CP2K was used to calculate the maximum atomic spin moment and maximum gap near the Fermi level of 6 magnesium vacancies with LDA, and the results were entered in the table. Before these calculations, all structures had been relaxed using PBE.

| crystal | crystal structure | defect | max. spin moment of an atom (μB) | max. gap near the Fermi level (eV) |
|---|---|---|---|---|
| Mg4ZnO5 | R-3m | Mg vacancy (site 1 of 2), cell of 39 atoms | 0.0 | 3.12 |
| Mg3ZnO4 | R-3m | Mg vacancy (site 2 of 2), cell of 31 atoms | 0.0 | 3.05 |
| Mg2SiO4 | spinel | Mg vacancy, cell of 55 atoms | 0.2 | 4.49 |
| Mg2ZnO3 | P-3m1 | Mg vacancy, cell of 23 atoms | 0.3 | 2.60 |
| MgNiO2 | R-3m | Mg vacancy, cell of 27 atoms | 1.5 | 0.43 |
| MgTi2MnO6 | R3 | Mg vacancy, cell of 39 atoms | 4.5 | 0.86 |

Taken separately, the 3 crystals that contain zinc averaged 0.1 μB in maximum atomic spin moment, while the others averaged 2.1 μB. The table showed a tendency for crystals of larger maximum gap near the Fermi level to have a smaller maximum atomic spin moment. The tendency did not hold for the Mg vacancy in Mg2SiO4 and the Mg vacancy in Mg3ZnO4. With a larger maximum gap near the Fermi level (4.49 eV against 3.05 eV), the Mg vacancy in Mg2SiO4 nevertheless had the larger maximum atomic spin moment of the two (0.2 μB against 0.0 μB).